On the volume per atom and density of crystals of space group R-3m

In this section we turn to 9 crystals of space group R-3m, whose volume per atom and density were calculated with PBE using the unnamed code and are set out in the table below. Unlike the other columns, the mean atomic mass requires no calculation of this kind, since it is fixed by the formula alone.

| crystal | mean atomic mass (u) | volume per atom (Å³) | density (g/cm³) |
|---|---|---|---|
| BeSi | 18.55 | 11.8 | 2.606 |
| Li3Ta2O | 66.45 | 12.8 | 8.628 |
| GaMo | 82.84 | 15.7 | 8.767 |
| WSe | 131.41 | 16.3 | 13.374 |
| BBi | 109.89 | 18.4 | 9.896 |
| Ti2Te2S | 76.60 | 22.8 | 5.582 |
| Mg5Se2 | 39.92 | 23.9 | 2.768 |
| KAl | 33.04 | 31.4 | 1.747 |
| LaTlCl4 | 80.85 | 31.8 | 4.216 |

Comparing the density with the mean atomic mass, one finds that the two mostly rise together, a higher density going with a higher mean atomic mass in most of the table. A departure from this tendency is seen for Li3Ta2O and LaTlCl4. Of the two, Li3Ta2O has the higher density, 8.628 g/cm³ compared with 4.216 g/cm³, whereas its mean atomic mass, 66.45 u, is lower than the 80.85 u of LaTlCl4. The lower density of LaTlCl4 may seem surprising, given that its atoms are heavier than those of Li3Ta2O. The explanation lies wholly in the volume per atom, which is 31.8 Å³ for LaTlCl4 and only 12.8 Å³ for Li3Ta2O, and density is the mean atomic mass divided by this volume. The densities range from 1.747 g/cm³ for KAl up to 13.374 g/cm³ for WSe.